The table lists the mean nearest-neighbour distance, net spin moment per atom and formation energy of 7 crystals that contain manganese, calculated with PBEsol in Quantum ESPRESSO.

```
crystal       structure  mean nearest-neighbour distance (Å)  net moment per atom (μB)  formation energy (eV/atom)
MnFe5Co2NiPt         Pm                                 2.43                     1.992                        0.02
MnPtSn         P4_2/mmc                                 2.68                     1.415                       −0.20
Mn3Ni5            Im-3m                                 2.45                     1.737                        0.03
Mn2CdSiO6         P-3m1                                 1.88                     0.800                       −1.52
MnFePd9Pt          P3m1                                 2.69                     0.830                       −0.11
Li2VMn3O8          R-3m                                 1.92                     0.642                       −2.03
MnAlFe2         Heusler                                 2.43                     0.506                       −0.19
```

The formation energy and the net spin moment per atom mostly rise together across the table. MnAlFe2 and Mn2CdSiO6 run against this tendency: MnAlFe2 has the higher formation energy (−0.19 eV/atom against −1.52 eV/atom), yet its net spin moment per atom is smaller, 0.506 μB against 0.800 μB. Of all entries, Mn3Ni5 reaches the highest formation energy (0.03 eV/atom) and Li2VMn3O8 the lowest (−2.03 eV/atom).